### Computed formation energy, minimum direct gap and mean nearest-neighbour distance of crystals that contain oxygen

The table holds calculated formation energy, minimum direct gap and mean nearest-neighbour distance. It covers 11 crystals that contain oxygen. The method is r2SCAN+D3(BJ), and the program is the unnamed code. The mean atomic mass follows directly from the formula of each crystal.

| crystal | structure | formation energy (eV/atom) | minimum direct gap (eV) | mean nearest-neighbour distance (Å) | mean atomic mass (u) |
|---|---|---|---|---|---|
| Ti2AlCuO6 | R3 | -2.841 | 1.1 | 1.895 | 28 |
| LuBiO4 | I4_1/a | -2.228 | 1.2 | 2.070 | 75 |
| Cd5S4O | I-4m2 | -0.888 | 1.2 | 2.436 | 71 |
| MgSn5O6 | Pmm2 | -1.575 | 1.8 | 2.127 | 59 |
| AgHgAsO3 | Cc | -0.701 | 2.0 | 1.919 | 72 |
| H2C7O6 | P-1 | -0.224 | 2.2 | 1.272 | 12 |
| ZrTiO4 | Pmma | -3.501 | 2.6 | 1.980 | 34 |
| Ba2TiSiO6 | Fm-3m | -3.189 | 2.6 | 2.048 | 45 |
| Sr2HfSnO6 | I4/m | -3.134 | 5.1 | 2.162 | 57 |
| SiO2 | P6_322 | -3.014 | 6.3 | 1.605 | 20 |
| CO2 | Pbcn | -1.395 | 7.3 | 1.160 | 15 |

- The mean nearest-neighbour distance ranges from 1.160 Å for CO2 to 2.436 Å for Cd5S4O.
- Crystals with a higher mean atomic mass mostly have a larger mean nearest-neighbour distance as well.
- AgHgAsO3 and Sr2HfSnO6 are one exception to this. The mean atomic mass of AgHgAsO3 is higher (72 u against 57 u). Its mean nearest-neighbour distance is smaller (1.919 Å against 2.162 Å).